## Table of mean nearest-neighbour distance, density and formation energy for a set of crystals of space group C2/m

This report covers 8 crystals of space group C2/m. Their mean nearest-neighbour distance, density and formation energy were obtained from rev-vdW-DF2 calculations carried out in VASP and are given in the following table.

\begin{tabular}{lrrr}
\hline
crystal & mean nearest-neighbour distance (Å) & density (g/cm³) & formation energy (eV/atom) \\
\hline
VMoS4 & 2.3610 & 4.4 & -1.02 \\
HfSnS4 & 2.5578 & 5.2 & -1.06 \\
PtSnS4 & 2.4373 & 5.8 & -0.51 \\
Sb2TeSe2 & 2.8835 & 6.1 & -0.23 \\
MoSn2Se6 & 2.6222 & 6.1 & -0.31 \\
GeSnBi2Sb2Te8 & 3.0379 & 6.8 & -0.18 \\
Ti2Mo3 & 2.6860 & 8.1 & -0.09 \\
W2Te3Se & 2.6437 & 9.4 & -0.16 \\
\hline
\end{tabular}

Among all entries, the density is highest for W2Te3Se, with 9.4 g/cm³, and lowest for VMoS4, with 4.4 g/cm³. In general, the higher the formation energy, the higher the density, with some exceptions.

One departure from the trend concerns VMoS4 and HfSnS4. With a formation energy of -1.02 eV/atom, VMoS4 lies above HfSnS4 at -1.06 eV/atom, but its density, 4.4 g/cm³, is lower than that of HfSnS4, 5.2 g/cm³. The 3 crystals that contain sulfur have a mean density of 5.1 g/cm³, compared with 7.3 g/cm³ for the others.